The table below lists the calculated surface energy and density of states near the Fermi level of 13 films with (100) faces that contain carbon. All values were obtained with PBE in Quantum ESPRESSO.

<table>
<tr><th>crystal</th><th>crystal structure</th><th>film</th><th>surface energy (J/m²)</th><th>DOS within 0.2 eV of the Fermi level (states/eV per atom)</th></tr>
<tr><td>Ti4CN(100)</td><td>C2/m</td><td>4.5 Å</td><td>1.827</td><td>0.60</td></tr>
<tr><td>Nb2TeC(100)</td><td>Imm2</td><td>4.8 Å</td><td>0.957</td><td>0.64</td></tr>
<tr><td>HfTiC(100)</td><td>Cmmm</td><td>3.5 Å</td><td>2.200</td><td>1.48</td></tr>
<tr><td>Zr4TiC5(100)</td><td>C2/m</td><td>9.5 Å</td><td>3.554</td><td>0.49</td></tr>
<tr><td>WMoC2(100)</td><td>Imm2</td><td>8.8 Å</td><td>3.554</td><td>0.42</td></tr>
<tr><td>Si2GeC(100)</td><td>Pmn2_1</td><td>5.2 Å</td><td>1.201</td><td>0.45</td></tr>
<tr><td>Hf4CN(100)</td><td>Cmmm</td><td>7.6 Å</td><td>2.373</td><td>0.83</td></tr>
<tr><td>LaNi2B2C(100)</td><td>I4/mmm</td><td>5.7 Å</td><td>1.702</td><td>0.54</td></tr>
<tr><td>TaNbTeC(100)</td><td>Imm2</td><td>9.6 Å</td><td>0.761</td><td>0.51</td></tr>
<tr><td>RuCS(100)</td><td>Pmn2_1</td><td>4.3 Å</td><td>0.933</td><td>0.48</td></tr>
<tr><td>ZrTa5C6(100)</td><td>C2/m</td><td>9.6 Å</td><td>3.436</td><td>0.33</td></tr>
<tr><td>Si5Ge3C2(100)</td><td>I-4m2</td><td>7.1 Å</td><td>0.873</td><td>0.22</td></tr>
<tr><td>Hf5C2N3(100)</td><td>R-3m</td><td>11.1 Å</td><td>3.370</td><td>0.31</td></tr>
</table>

The highest density of states near the Fermi level in the table belongs to HfTiC(100), at 1.48 states/eV per atom, and the lowest to Si5Ge3C2(100), at 0.22 states/eV per atom. For these crystals, knowing the surface energy says little about the density of states near the Fermi level. Crystals that contain hafnium, of which there are 3, show a mean density of states near the Fermi level of 0.87 states/eV per atom, while the other crystals average 0.47 states/eV per atom.